**Computed shortest interatomic distance and c/a ratio for a set of crystals of two elements**

The following values of shortest interatomic distance and c/a ratio for 6 crystals of two elements are calculated, not measured. The calculations used PBEsol as implemented in the unnamed plane-wave code. The mean atomic mass column is derived from the formula, not from the calculations.

| crystal | shortest distance (Å) | c/a | mean atomic mass (u) |
|---|---|---|---|
| Re3Pd (P6_3/mmc) | 2.65 | 0.799 | 166.3 |
| IrO2 (rutile) | 1.95 | 0.705 | 74.7 |
| Pd2Ge (P-62m) | 2.47 | 0.511 | 95.2 |
| MgZn2 (P6_3/mmc) | 2.52 | 1.624 | 51.7 |
| SnS2 (2H-MoS2 type) | 2.61 | 3.131 | 60.9 |
| SnSe2 (2H-MoS2 type) | 2.78 | 2.995 | 92.2 |

Crystals with a larger c/a ratio generally have a larger shortest interatomic distance as well, though not without exception. IrO2 does not follow this pattern: its c/a ratio is larger than that of Pd2Ge (0.705 against 0.511), yet its shortest interatomic distance is smaller (1.95 Å against 2.47 Å). SnSe2 has the largest shortest interatomic distance in the table, at 2.78 Å, while IrO2 has the smallest, at 1.95 Å.